The table lists the change in volume per atom and distance to the site's neighbours of 7 point defects in crystals that contain tin, calculated with r2SCAN in the unnamed code.

| crystal | crystal structure | defect | change in volume (%) | mean distance to neighbours (Å) |
|---|---|---|---|---|
| ScAuSn | half-Heusler | 25% Y | 2.9 | 2.89 |
| Si3GeSn4 | R3m | 25% In, +1% biaxial strain in the (0001) plane | 2.0 | 2.80 |
| SiSn | wurtzite | P-doped, cell of 36 atoms | 0.2 | 2.63 |
| ZnAg2SnS4 | Pmn2_1 | As-doped, cell of 32 atoms | 0.8 | 2.54 |
| Cu2ZnSnSe4 | I-4 | Mn-doped, cell of 32 atoms | −1.4 | 2.48 |
| SnSiO4 | Cmmm | 3.12% N | 0.5 | 2.06 |
| SnPb3O6 | R-3 | As-doped, cell of 40 atoms | −0.9 | 1.89 |

- Distance to the site's neighbours and change in volume per atom mostly change together, with larger distances to the site's neighbours going along with larger changes in volume per atom.
- The trend does not always hold. P-doped SiSn has a larger distance to the site's neighbours than As-doped ZnAg2SnS4 (2.63 Å against 2.54 Å), yet its change in volume per atom is smaller: 0.2 % compared with 0.8 %.
- ScAuSn with 25% Y and Mn-doped Cu2ZnSnSe4 mark the two ends of the range in change in volume per atom, with 2.9 % and −1.4 %.